**On the elastic constant C11 and lattice parameter a of crystals of space group I4/mmm that contain arsenic**

We calculated the elastic constant C11 and lattice parameter a of 9 crystals of space group I4/mmm that contain arsenic with PET-OMat-S, using UPET, and the results are given below. The mean atomic mass was derived from the formula rather than computed.

| crystal | C11 (GPa) | a (Å) | mean atomic mass (u) |
|---|---|---|---|
| Rb5Cd2As3 | 28 | 5.2561 | 88 |
| Mg2ZnAs2 | 76 | 3.9187 | 53 |
| LaMnBiAs | 113 | 4.3070 | 119 |
| K5Cd2As3 | 33 | 5.0983 | 65 |
| Ba2Cu3As2O2 | 126 | 4.1200 | 72 |
| Cs5Cd2As3 | 23 | 5.3953 | 111 |
| Ca4As2O | 122 | 4.5671 | 47 |
| SrVAs2 | 110 | 3.8872 | 72 |
| Na5Cd2As3 | 61 | 4.7479 | 56 |

For elastic constant C11, the extremes were Ba2Cu3As2O2 at 126 GPa and Cs5Cd2As3 at 23 GPa. Crystals with a higher elastic constant C11 mostly had a smaller lattice parameter a.

One exception was Ca4As2O: its elastic constant C11 was higher than that of Mg2ZnAs2 (122 GPa against 76 GPa), yet its lattice parameter a was larger (4.5671 Å against 3.9187 Å). For Na5Cd2As3 61 GPa, K5Cd2As3 33 GPa, Rb5Cd2As3 28 GPa, Cs5Cd2As3 23 GPa, the elastic constant C11 went down with each step down the group. For the crystals that contain cadmium, 4 in all, the mean elastic constant C11 came to 36 GPa. The others averaged 109 GPa.